This table records the net spin moments per atom calculated for 20 crystals of four elements. VASP 6.6.1 was used with r2SCAN throughout. Structural relaxation had been done beforehand with LDA. The column of mean atomic mass was derived from the formulas alone.

| crystal | structure | mean atomic mass (u) | net moment per atom (μB) |
|---|---|---|---|
| SrFe2PbO6 | P4/mmm | 50 | 0.74 |
| Co2PtIr2Ru | Pm | 133 | 0.71 |
| FeCoPb2O6 | Fm-3m | 63 | 0.60 |
| MnZn3Be3Co | P-4m2 | 42 | 0.44 |
| La2MnRuO6 | Fm-3m | 53 | 0.41 |
| MnAuC2O6 | R-3 | 37 | 0.40 |
| HfV2WO8 | Cmmm | 49 | 0.33 |
| CoGeBi2O6 | R3 | 65 | 0.30 |
| CsKMoF6 | F-43m | 42 | 0.22 |
| ZrRuPb2O6 | Pmm2 | 70 | 0.20 |
| AuRuC2O6 | R-3 | 42 | 0.10 |
| TiVPb2S6 | Pmm2 | 71 | 0.10 |
| Hf2TiVO8 | Pmmm | 49 | 0.08 |
| VIrRu2O8 | Pm | 48 | 0.06 |
| MgMn2BiSb | P3m1 | 93 | 0.03 |
| BaMn2BiSb | P3m1 | 116 | 0.00 |
| SrMn2BiSb | P3m1 | 106 | 0.00 |
| CaMn2BiSb | P3m1 | 96 | 0.00 |
| MnPdSeO | Cm | 64 | 0.00 |
| SrMnSO2 | P4/mmm | 41 | 0.00 |

A pair with nearly equal mean atomic mass was CoGeBi2O6, at 65 u, and MnPdSeO, at 64 u. The net spin moment per atom was 0.30 μB for the first and 0.00 μB for the second. The mean atomic mass and the net spin moment per atom appeared unrelated across the table. Calculations of this kind did not show whether all of these crystals can be made, and some of them exist only on paper.